The table below lists the band gap, density, effective electron mass and effective hole mass of 8 crystals that contain gallium, all calculated with PW91 in SIESTA.

```
crystal,structure,band gap (eV),density (g/cm³),electron mass (mₑ),hole mass (mₑ)
Al2Ga2AsP3,Cm,1.39,3.4,0.11,0.210
GaAl3N4,P3m1,3.23,3.9,0.27,0.697
Ga4As3P,Cm,0.41,4.8,0.03,0.070
ScGaSb2,P3m1,0.39,4.5,0.07,0.122
AlGa2N3,P3m1,2.22,5.0,0.19,0.463
Al2GaInAsP3,Cm,1.13,3.6,0.11,0.206
SrGaSiH,P3m1,0.42,4.0,0.25,0.403
GaInP2,R3m,0.48,4.3,0.06,0.132
```

The band gap ranges from 0.39 eV for ScGaSb2 up to 3.23 eV for GaAl3N4. Crystals with a larger effective hole mass tend to have a larger band gap as well. You can see an exception in SrGaSiH and Al2GaInAsP3: SrGaSiH has the larger effective hole mass of the two, 0.403 mₑ compared with 0.206 mₑ, and still its band gap (0.42 eV) is smaller than that of Al2GaInAsP3 (1.13 eV).

Keep in mind that PW91 usually gives band gaps smaller than those found in measurements. With PW91, volumes tend to come out slightly larger than measured, so the resulting densities are slightly too low. These results do not establish that every crystal listed can be made, and some of them exist only on paper.